This table covers 11 point defects in crystals that contain carbon. The change in volume per atom, distance to the site's neighbours and substitution energy shown for each were computed with SevenNet-l3i5, and the runs were done in SevenNet.

| crystal | crystal structure | defect | change in volume (%) | mean distance to neighbours (Å) | substitution energy (eV) |
|---|---|---|---|---|---|
| ZrC | P6_3/mmc | N-doped, cell of 32 atoms | -0.7 | 2.30 | -2.551 |
| NbW2CN2 | P3m1 | Ti-doped, cell of 24 atoms | -0.8 | 2.26 | -1.785 |
| Ta3Nb3B4C2 | P-3m1 | O-doped, cell of 36 atoms | 1.1 | 2.40 | -1.466 |
| Si5GeC6 | P3m1 | N-doped, cell of 48 atoms | -0.2 | 1.96 | -0.722 |
| NbSiC2 | P3m1 | Ta-doped, cell of 36 atoms | 0.0 | 2.09 | -0.248 |
| ZrHf2C3 | P-3m1 | Ti-doped, cell of 24 atoms | -1.8 | 2.28 | 0.275 |
| TiNbAlC | P-3m1 | W-doped, cell of 32 atoms | -0.5 | 2.13 | 0.731 |
| Si4SnC5 | R3m | As-doped, cell of 30 atoms | 4.1 | 2.30 | 1.405 |
| Hf8CN4 | R-3m | W-doped, cell of 52 atoms | -0.9 | 2.23 | 2.429 |
| TaC | rock salt | Cl-doped, cell of 32 atoms | 2.0 | 2.45 | 2.625 |
| MgCN2 | R-3m | As-doped, cell of 64 atoms | 3.7 | 1.77 | 3.812 |

In this table, Cl-doped TaC has the largest distance to the site's neighbours, at 2.45 Å, and As-doped MgCN2 the smallest, at 1.77 Å. Knowing the substitution energy of a crystal here tells you little about its distance to the site's neighbours. The defects are neutral, and their energies are for atoms exchanged with the pure elements.